**Table of formation energy, mean nearest-neighbour distance, maximum zone-centre phonon frequency without LO shift and density: crystals of space group Pm**

Listed below are 9 crystals of space group Pm with their formation energy, mean nearest-neighbour distance, maximum zone-centre phonon frequency without LO shift and density. All values were calculated with PET-OMat-S, using UPET 0.3.1.

| crystal | formation energy (eV/atom) | mean nearest-neighbour distance (Å) | max. phonon at Γ, no LO shift (cm⁻¹) | density (g/cm³) |
|---|---|---|---|---|
| Pt4Si3Ge | −0.61 | 2.44 | 392 | 12.39 |
| FeNiP | −0.50 | 2.22 | 442 | 7.30 |
| AlIn3SbN3 | −0.13 | 2.06 | 647 | 6.23 |
| PdPt3Si4 | −0.64 | 2.43 | 401 | 10.93 |
| Si3Sn2C3 | 0.69 | 1.94 | 1071 | 4.26 |
| Ti3CoNi4Si4 | −0.71 | 2.36 | 447 | 6.00 |
| Si3Ge3Sb8 | 0.32 | 2.69 | 320 | 4.51 |
| TaNb2V3N6 | −1.15 | 2.12 | 702 | 8.44 |
| CoPd3B4 | −0.05 | 2.00 | 1006 | 8.75 |

Of the crystals listed, Si3Sn2C3 has the highest maximum zone-centre phonon frequency without LO shift (1071 cm⁻¹). The lowest belongs to Si3Ge3Sb8 (320 cm⁻¹). A larger mean nearest-neighbour distance tends to go with a lower maximum zone-centre phonon frequency without LO shift, though not in every case. Ti3CoNi4Si4 goes against this. Its mean nearest-neighbour distance is larger than that of FeNiP (2.36 Å against 2.22 Å), yet its maximum zone-centre phonon frequency without LO shift is higher (447 cm⁻¹ against 442 cm⁻¹).